Density of states near the Fermi level and net spin moment per atom of crystals of two elements

Using GPAW 26.7.0 with MS2, we obtained the density of states near the Fermi level and net spin moment per atom of 11 crystals of two elements, listed in the table below. Structures used here come from earlier relaxations with PBE.

| crystal | DOS within 0.2 eV of the Fermi level (states/eV per atom) | net moment per atom (μB) |
|---|---|---|
| Co2Cu (CdI2 type) | 0.756 | 1.1 |
| FePd (CsCl type) | 1.003 | 1.7 |
| Fe3Si (Fm-3m) | 0.793 | 1.0 |
| CrTe (NiAs type) | 1.225 | 0.0 |
| GaFe3 (Fm-3m) | 1.040 | 1.8 |
| CoW3 (Cu3Au type) | 0.821 | 0.3 |
| Fe3Ge (Fm-3m) | 0.842 | 1.5 |
| NiAu (P4/mmm) | 0.796 | 0.4 |
| FeTe (NiAs type) | 0.878 | 0.7 |
| MnP (Pnma) | 0.441 | 0.7 |
| AlFe3 (Fm-3m) | 1.033 | 1.7 |

The density of states near the Fermi level and the net spin moment per atom show no clear relation in this table.